## Crystals of space group Pmmm and their formation energy, mean nearest-neighbour distance and density

Below you'll find 8 crystals of space group Pmmm with their formation energy, mean nearest-neighbour distance and density. These are calculated values. The method was PBE, run in SIESTA.

| crystal | formation energy (eV/atom) | mean nearest-neighbour distance (Å) | density (g/cm³) |
|---|---|---|---|
| TaNbO4F2 | −2.8625 | 1.970 | 5.0 |
| KNaTaNbO6 | −2.6317 | 2.166 | 5.6 |
| CsNaCd8As6 | −0.2133 | 2.895 | 5.7 |
| TiIrO4 | −1.9300 | 1.978 | 7.8 |
| LiFeNiPt | −0.1957 | 2.514 | 10.5 |
| ZrHf2RuN4 | −1.3647 | 2.229 | 10.9 |
| TiCoNiIr | −0.4924 | 2.612 | 11.7 |
| CoNiIrW | −0.0885 | 2.603 | 15.9 |

For density, CoNiIrW is at the top with 15.9 g/cm³. TaNbO4F2 is at the bottom with 5.0 g/cm³. Crystals with a higher density mostly have a higher formation energy as well. It is a tendency, not a strict rule. Against this, ZrHf2RuN4 has a higher density than CsNaCd8As6 (10.9 g/cm³ against 5.7 g/cm³). Its formation energy, −1.3647 eV/atom, is lower than that of CsNaCd8As6, −0.2133 eV/atom.